# Table of net spin moments per atom for crystals that contain titanium

Below are 8 crystals that contain titanium with their net spin moments per atom. The values come from PBE calculations in SIESTA. All structures were first relaxed using PBEsol. The mean atomic mass is not a calculated result. It follows from the formula.

| crystal | structure | net moment per atom (μB) | mean atomic mass (u) |
|---|---|---|---|
| ScTiAlBiO6 | R3 | 0.068 | 42.48 |
| TiCrCN | Cm | 0.000 | 31.47 |
| HfTi2VO8 | Cmmm | 0.083 | 37.76 |
| Ti4FeNiIr2 | R-3m | 0.067 | 86.31 |
| TiCu2Au | P4/mmm | 0.132 | 92.98 |
| TiCoSb | half-Heusler | 0.072 | 76.19 |
| TiCrN2 | P-3m1 | 0.594 | 31.97 |
| TiGa3O6 | R3 | 0.094 | 35.30 |

TiCrN2 has the largest net spin moment per atom in the table (0.594 μB) and TiCrCN the smallest (0.000 μB). No consistent trend connects the mean atomic mass with the net spin moment per atom in the table. Compare TiCrCN and TiCrN2: the mean atomic mass is 31.47 u and 31.97 u, practically the same, but the net spin moment per atom is 0.000 μB and 0.594 μB.